**Computed net spin moment per atom, density of states near the Fermi level and surface energy for a set of films with (101) faces**

The 9 films with (101) faces considered here were each calculated with PBEsol, using GPAW 26.7.0, and their net spin moment per atom, density of states near the Fermi level and surface energy are collected in the table.

<table>
<tr><th>crystal</th><th>crystal structure</th><th>film</th><th>net moment per atom (μB)</th><th>DOS within 0.2 eV of the Fermi level (states/eV per atom)</th><th>surface energy (J/m²)</th></tr>
<tr><td>Co2B(101)</td><td>I4/mcm</td><td>6.4 Å</td><td>0.7</td><td>1.23</td><td>3.142</td></tr>
<tr><td>FePt(101)</td><td>P4/mmm</td><td>4.4 Å</td><td>1.8</td><td>0.97</td><td>2.081</td></tr>
<tr><td>FeNi(101)</td><td>P4/mmm</td><td>6.1 Å</td><td>1.7</td><td>0.92</td><td>2.511</td></tr>
<tr><td>LaMn2Ge2(101)</td><td>I4/mmm</td><td>3.8 Å</td><td>1.2</td><td>0.86</td><td>1.685</td></tr>
<tr><td>CsFe2As2(101)</td><td>I4/mmm</td><td>7.2 Å</td><td>0.6</td><td>0.81</td><td>0.890</td></tr>
<tr><td>VSb2(101)</td><td>I4/mcm</td><td>6.3 Å</td><td>0.3</td><td>0.76</td><td>0.923</td></tr>
<tr><td>FeSn2(101)</td><td>I4/mcm</td><td>4.1 Å</td><td>0.7</td><td>0.64</td><td>0.983</td></tr>
<tr><td>LaCo2As2(101)</td><td>I4/mmm</td><td>11.2 Å</td><td>0.2</td><td>0.63</td><td>1.212</td></tr>
<tr><td>FeGe2(101)</td><td>I4/mcm</td><td>9.4 Å</td><td>0.5</td><td>0.58</td><td>1.305</td></tr>
</table>

In the majority of cases, the crystals of higher density of states near the Fermi level are also those of larger net spin moment per atom. One departure from the trend concerns Co2B(101) and FeNi(101). With 1.23 states/eV per atom against 0.92 states/eV per atom, Co2B(101) has the higher density of states near the Fermi level, but its net spin moment per atom (0.7 μB) is smaller than that of FeNi(101) (1.7 μB). Of all entries, Co2B(101) has the highest density of states near the Fermi level and FeGe2(101) the lowest density of states near the Fermi level, at 1.23 states/eV per atom and 0.58 states/eV per atom respectively.